Calculated shear modulus and elastic constant C44 for crystals of four elements

The following data cover 11 crystals of four elements. For each, the table gives the shear modulus and elastic constant C44, calculated with PET-MAD-S 1.6 in UPET.

```
crystal,structure,shear modulus (GPa),C44 (GPa)
K6TaNbSe8,R3,6.7,9
GaAuTeSe,P3m1,7.4,1
SnPbSeS,P3m1,15.8,19
Cd2PbSe2S,P-3m1,26.1,30
In2CuAsS2,I-4m2,26.1,35
NaScW2O8,I-4,29.4,27
Ba2CaMoO6,Fm-3m,66.3,53
YSc2InN4,I4/mmm,122.4,127
ZrHfTiN3,P3m1,140.6,178
HfTa2WC4,R3m,149.2,205
Zr2HfCN2,I4/mmm,151.0,122
```

Among these crystals the shear modulus is highest for Zr2HfCN2 and lowest for K6TaNbSe8, with values of 151.0 GPa and 6.7 GPa. As a rule, crystals with a higher elastic constant C44 also have a higher shear modulus, though the tendency is not strict. Compare ZrHfTiN3 with Zr2HfCN2: the elastic constant C44 of ZrHfTiN3 is higher (178 GPa against 122 GPa), while its shear modulus is lower (140.6 GPa against 151.0 GPa). This runs against the tendency. A mean shear modulus of 146.9 GPa is found for the 3 crystals that contain hafnium, against 37.5 GPa for all other crystals in the table.